This table lists the volume per atom and formation energy of 11 crystals of space group Cm, as calculated with PBEsol in VASP.

```
crystal      volume per atom (Å³)  formation energy (eV/atom)
Ba4CdSnAs4                 32.541                     -0.8715
Hg2TeS                     29.760                     -0.1399
Ti4SN4O                    16.605                     -1.5987
W3Mo2N5                    10.037                     -0.4071
TaNbC2                     10.986                     -0.6602
Li4Sn2S5O                  19.985                     -1.0296
Al2Ga2PN3                  12.964                     -0.6906
Al3Ga4Sb3N4                16.422                     -0.3225
Cd3Hg2Te4S                 32.328                     -0.2939
Ge7Sn5                     27.521                      0.0946
GaIn3AsN3                  17.058                      0.0496
```

With 32.541 Å³, Ba4CdSnAs4 has the largest volume per atom listed, while W3Mo2N5 has the smallest at 10.037 Å³. Across the table, knowing the formation energy of a crystal says little about its volume per atom. Of the crystals in the table, 5 contain nitrogen. Their mean volume per atom is 14.617 Å³, while the remaining ones average 25.520 Å³. Some of these crystals exist only on paper, and calculations like these cannot show whether all of them can be made.